The table lists the defect formation energy and outward shift of the neighbours of 9 point defects in crystals that contain nitrogen, as calculated with SevenNet-0 in SevenNet.

| crystal | crystal structure | defect | defect formation energy (eV) | mean outward shift of neighbours (Å) |
|---|---|---|---|---|
| YScAlN3 | P3m1 | Al-on-Y antisite, cell of 24 atoms | 1.279 | −0.124 |
| W2MoN3 | P-6m2 | N vacancy (next to 6 W), cell of 23 atoms | 1.331 | 0.027 |
| Si5GeN8 | I-4 | Ge-on-Si antisite (site 1 of 2), cell of 28 atoms | 2.201 | 0.095 |
| Hf4TiC2N3 | R3m | N vacancy (site 1 of 3), cell of 29 atoms | 3.523 | 0.036 |
| Zr3CN | R3c | Zr vacancy, cell of 29 atoms | 3.663 | 0.163 |
| Sc3InN4 | I4/mmm | In-on-Sc antisite (site 2 of 2), cell of 32 atoms | 4.631 | 0.036 |
| ScAl5N6 | Cm | N vacancy (site 1 of 6), cell of 35 atoms | 5.128 | 0.042 |
| InAlN2 | P3m1 | Al vacancy (site 1 of 3), cell of 35 atoms | 7.574 | 0.485 |
| AlN | – | N-on-Al antisite, sheet, cell of 32 atoms | 9.231 | −0.199 |

No consistent tendency links the outward shift of the neighbours to the defect formation energy among the listed crystals. At the top of the range in defect formation energy stands the N-on-Al antisite in AlN with 9.231 eV. At the bottom stands the Al-on-Y antisite in YScAlN3 with 1.279 eV. A mean defect formation energy of 5.803 eV is found for the 4 crystals that contain aluminium. For the others, the mean is 3.070 eV.

The defect energies refer to the pure elements as the source and sink of exchanged atoms. The defects are neutral.